# Density and mean nearest-neighbour distance of crystals that contain sodium

This table gives density and mean nearest-neighbour distance for 11 crystals that contain sodium. The values are not measured. They were calculated with MACE-MPA-0, using MACE. The mean atomic mass follows from the chemical formula alone, so it is not a calculated result.

```
crystal      structure  mean atomic mass (u)  density (g/cm³)  mean nearest-neighbour distance (Å)
NaBiTe2           R-3m                 121.8             6.02                                3.198
NaBiS2            Fdd2                  74.0             5.01                                2.735
Na2Ti2Sb2O      I4/mmm                  57.3             4.65                                2.572
K4Na4I3ClO2       Amm2                  49.8             2.69                                2.586
Na2OsO4          P-62m                  42.9             5.68                                2.043
NaTiNb2O6       P4/mmm                  35.3             4.55                                2.162
KNaNb2O6           R3m                  34.4             4.25                                2.056
NaCa4AsO3        P-6m2                  34.0             2.42                                2.375
NaFe2O3          P-3m1                  30.4             4.53                                2.153
Na2ZnO2           Ibam                  28.7             3.43                                2.134
NaInH2O2            C2                  28.6             3.59                                1.504
```

As a rule of thumb for this table, the higher the mean atomic mass, the higher the density. Not every pair of crystals follows it. The tendency does not hold for K4Na4I3ClO2 and NaFe2O3. For K4Na4I3ClO2, the mean atomic mass is 49.8 u and the density is 2.69 g/cm³. For NaFe2O3, they are 30.4 u and 4.53 g/cm³. So K4Na4I3ClO2 has the higher mean atomic mass but the lower density. The volume per atom explains the result. For K4Na4I3ClO2 it is 30.761 Å³, and for NaFe2O3 it is 11.173 Å³. Because density equals mean atomic mass over volume per atom, the larger volume makes K4Na4I3ClO2 the less dense crystal, although its atoms are heavier. The mean atomic mass of KNaNb2O6 is 34.4 u and that of NaCa4AsO3 is 34.0 u, almost the same. Their densities, 4.25 g/cm³ and 2.42 g/cm³, differ clearly.

Whether each of these crystals can be made is not something this kind of calculation can tell. Some of them exist only on paper.